Calculated band gap and density of crystals that contain cadmium

This page gathers band gap and density for 20 crystals that contain cadmium. None of these numbers are measured. They come from HSE06 calculations run in the unnamed plane-wave code. The mean atomic mass column is not computed by the method. It is fixed by the formula of each crystal.

```
crystal,band gap (eV),mean atomic mass (u),density (g/cm³)
CdPt (P4/mmm),0.00,153.7,15.0
MnCd2Re5Ge4 (Cmmm),0.00,125.1,11.6
CdPd (CsCl type),0.00,109.4,10.6
Cd4CuPt (P4/mmm),0.00,118.0,9.1
Cd2Cu (antifluorite),0.00,96.1,7.7
CdAu2SnTe4 (I-42m),0.00,141.9,7.1
ZrCdN2 (P3m1),2.41,57.9,7.0
CdGeO3 (R-3),3.38,46.6,6.8
SrCdO2 (P4/mmm),1.31,58.0,6.4
GaCdBiTe (R3m),0.00,129.7,6.4
CdO2 (Pa-3),3.06,48.1,6.4
CdHgS2 (Pna2_1),1.29,94.3,6.1
Cd6SeS5 (P-62m),1.46,76.1,6.0
ZnCd4Te4Se (R3m),1.26,110.4,5.6
CdSe (zinc blende),1.47,95.7,5.5
Al2GaCd3Sb3Te3 (Cm),1.32,100.7,5.2
CdSiAs2 (I-42d),1.42,72.6,5.0
CdCu2SnSeS3 (Cm),1.08,66.7,5.0
CdCN2 (R-3m),3.65,38.1,4.7
Mg3CdTe4 (P-43m),2.70,87.0,4.2
```

The mean atomic mass of Cd2Cu (96.1 u) is very close to that of CdSe (95.7 u). Their band gap, 0.00 eV and 1.47 eV, is clearly different. Crystals with a higher mean atomic mass tend to have a smaller band gap, though not in every case. Compare CdSe with CdCu2SnSeS3: CdSe has a higher mean atomic mass (95.7 u versus 66.7 u), and still its band gap of 1.47 eV is larger than the 1.08 eV of CdCu2SnSeS3. The 3 crystals that contain oxygen have a mean band gap of 2.58 eV. For the others the mean is 1.06 eV.